**Crystals of 5 elements: calculated effective electron mass, band gap and effective hole mass**

Calculated with LDA in VASP 6.6.1, the effective electron mass, band gap and effective hole mass of 7 crystals of 5 elements are collected in the table below. Structures used here had been relaxed beforehand with PBE.

| crystal | structure | electron mass (mₑ) | band gap (eV) | hole mass (mₑ) |
|---|---|---|---|---|
| Lu2TaNbSi4O16 | P-4m2 | 1.88 | 2.6 | 2.4 |
| Ba3ZrTiSnO9 | Amm2 | 1.79 | 2.5 | 1.3 |
| Cs2SnI3BrCl2 | Cm | 0.35 | 0.6 | 0.8 |
| BaSrTiSnO6 | Pmmm | 0.40 | 2.4 | 1.1 |
| Zn4Si2GeSnN8 | P1 | 0.22 | 1.8 | 0.6 |
| Y2Sc4AlInN8 | P-1 | 0.34 | 0.5 | 0.5 |
| Sn2Pb4TeSeS4 | Amm2 | 0.41 | 0.7 | 0.7 |

At the top of the effective hole mass range sits Lu2TaNbSi4O16 with 2.4 mₑ. At the bottom is Y2Sc4AlInN8 with 0.5 mₑ. Where effective electron mass is larger, effective hole mass is usually larger too. One exception: Y2Sc4AlInN8 has the larger effective electron mass (0.34 mₑ against 0.22 mₑ for Zn4Si2GeSnN8), yet its effective hole mass (0.5 mₑ) is smaller than that of Zn4Si2GeSnN8 (0.6 mₑ).